Below are maximum shift of a host atom and outward shift of the neighbours for 15 point defects in crystals that contain aluminium. Every value comes from PET-OMat-S calculations done in UPET 0.3.1.

<table>
<tr><th>crystal</th><th>crystal structure</th><th>defect</th><th>max. shift of a host atom (Å)</th><th>mean outward shift of neighbours (Å)</th></tr>
<tr><td>Al3InO6</td><td>R3</td><td>Al-on-In antisite, cell of 40 atoms</td><td>0.228</td><td>−0.16</td></tr>
<tr><td>GaAlAs2</td><td>P3m1</td><td>Al vacancy (site 3 of 3), cell of 35 atoms</td><td>0.257</td><td>−0.13</td></tr>
<tr><td>InAlN2</td><td>P3m1</td><td>N vacancy (next to 1 Al and 3 In), cell of 35 atoms</td><td>0.253</td><td>−0.06</td></tr>
<tr><td>AlGaIn2P4</td><td>P3m1</td><td>P vacancy (next to 3 Al and 1 In), cell of 31 atoms</td><td>0.652</td><td>−0.06</td></tr>
<tr><td>AlIn2As3</td><td>I-4m2</td><td>As vacancy (next to 2 Al and 2 In), cell of 29 atoms</td><td>0.555</td><td>−0.05</td></tr>
<tr><td>Al2CoRu</td><td>Heusler</td><td>Al vacancy, cell of 31 atoms</td><td>0.086</td><td>−0.04</td></tr>
<tr><td>YAlRu3Si</td><td>P-6m2</td><td>Ru-on-Al antisite, cell of 36 atoms</td><td>0.061</td><td>−0.01</td></tr>
<tr><td>AlCo</td><td>P4/mmm</td><td>Al vacancy, −0.5% biaxial strain in the (001) plane, cell of 31 atoms</td><td>0.045</td><td>0.00</td></tr>
<tr><td>Al2GaSb3</td><td>P3m1</td><td>Ga-on-Al antisite (site 2 of 2), cell of 24 atoms</td><td>0.005</td><td>0.00</td></tr>
<tr><td>AlGa2Sb2As</td><td>P3m1</td><td>Al-on-As antisite, cell of 24 atoms</td><td>0.087</td><td>0.00</td></tr>
<tr><td>Al3Pd2</td><td>C2/m</td><td>Al-on-Pd antisite, −1.5% biaxial strain in the (11-20) plane, cell of 30 atoms</td><td>0.201</td><td>0.04</td></tr>
<tr><td>Sc3AlN4</td><td>R-3m</td><td>Al vacancy, cell of 31 atoms</td><td>0.120</td><td>0.12</td></tr>
<tr><td>Ga3AlAs4</td><td>Cm</td><td>As-on-Ga antisite (site 1 of 3), cell of 32 atoms</td><td>0.133</td><td>0.12</td></tr>
<tr><td>LuAl2GaO6</td><td>R3</td><td>Al vacancy (site 2 of 2), cell of 39 atoms</td><td>0.288</td><td>0.25</td></tr>
<tr><td>ZnAlInO4</td><td>R3m</td><td>Al vacancy, cell of 48 atoms</td><td>0.375</td><td>0.31</td></tr>
</table>

Plotted against each other, outward shift of the neighbours and maximum shift of a host atom scatter without a clear trend in this set. Mean maximum shift of a host atom: 0.413 Å for the 5 crystals that contain indium, 0.128 Å for all others.